### Comparison of maximum shift of a host atom and outward shift of the neighbours across point defects in crystals that contain germanium

The table lists the maximum shift of a host atom and outward shift of the neighbours of 15 point defects in crystals that contain germanium, calculated with Tersoff in LAMMPS.

```json
[
  {"crystal": "Si3Ge", "crystal structure": "R3", "defect": "Si vacancy (site 3 of 5), cell of 23 atoms", "max. shift of a host atom (Å)": 0.3, "mean outward shift of neighbours (Å)": 0.237},
  {"crystal": "Si11Ge", "crystal structure": "Pmm2", "defect": "Si vacancy (site 6 of 7), cell of 23 atoms", "max. shift of a host atom (Å)": 0.3, "mean outward shift of neighbours (Å)": 0.237},
  {"crystal": "Si5Ge3", "crystal structure": "Cm", "defect": "Si vacancy (site 4 of 5), cell of 31 atoms", "max. shift of a host atom (Å)": 0.2, "mean outward shift of neighbours (Å)": 0.147},
  {"crystal": "Si3Ge5", "crystal structure": "Cm", "defect": "Si vacancy (site 1 of 6), cell of 31 atoms", "max. shift of a host atom (Å)": 0.1, "mean outward shift of neighbours (Å)": 0.111},
  {"crystal": "SiGe7", "crystal structure": "P-4m2", "defect": "Ge vacancy (site 3 of 4), cell of 31 atoms", "max. shift of a host atom (Å)": 0.1, "mean outward shift of neighbours (Å)": 0.096},
  {"crystal": "Si13Ge", "crystal structure": "Cm", "defect": "Ge-on-Si antisite (site 4 of 13), cell of 42 atoms", "max. shift of a host atom (Å)": 0.0, "mean outward shift of neighbours (Å)": 0.035},
  {"crystal": "Si9Ge", "crystal structure": "I-4", "defect": "Ge-on-Si antisite (site 2 of 3), cell of 40 atoms", "max. shift of a host atom (Å)": 0.0, "mean outward shift of neighbours (Å)": 0.034},
  {"crystal": "SiGe5", "crystal structure": "I-4m2", "defect": "Ge-on-Si antisite, cell of 30 atoms", "max. shift of a host atom (Å)": 0.0, "mean outward shift of neighbours (Å)": 0.034},
  {"crystal": "SiGe", "crystal structure": "P-6m2", "defect": "Ge-on-Si antisite, cell of 36 atoms", "max. shift of a host atom (Å)": 0.0, "mean outward shift of neighbours (Å)": 0.033},
  {"crystal": "SiGe3", "crystal structure": "P6_3mc", "defect": "Si-on-Ge antisite (next to 1 Ge and 3 Si), cell of 32 atoms", "max. shift of a host atom (Å)": 0.0, "mean outward shift of neighbours (Å)": -0.030},
  {"crystal": "SiGe2", "crystal structure": "Imm2", "defect": "Si-on-Ge antisite (next to 4 Ge), cell of 30 atoms", "max. shift of a host atom (Å)": 0.0, "mean outward shift of neighbours (Å)": -0.033},
  {"crystal": "Si7Ge3", "crystal structure": "R3m", "defect": "Si-on-Ge antisite (site 3 of 3), cell of 30 atoms", "max. shift of a host atom (Å)": 0.0, "mean outward shift of neighbours (Å)": -0.034},
  {"crystal": "Si5Ge", "crystal structure": "I-4m2", "defect": "Si vacancy (site 3 of 3), cell of 29 atoms", "max. shift of a host atom (Å)": 0.5, "mean outward shift of neighbours (Å)": -0.091},
  {"crystal": "Si2Ge", "crystal structure": "P-3m1", "defect": "Si vacancy (next to 1 Ge and 3 Si), cell of 23 atoms", "max. shift of a host atom (Å)": 2.4, "mean outward shift of neighbours (Å)": -0.591},
  {"crystal": "Si7Ge", "crystal structure": "Cm", "defect": "Si vacancy (site 3 of 7), cell of 31 atoms", "max. shift of a host atom (Å)": 2.5, "mean outward shift of neighbours (Å)": -0.619}
]
```

No clear relation between maximum shift of a host atom and outward shift of the neighbours is apparent in this table.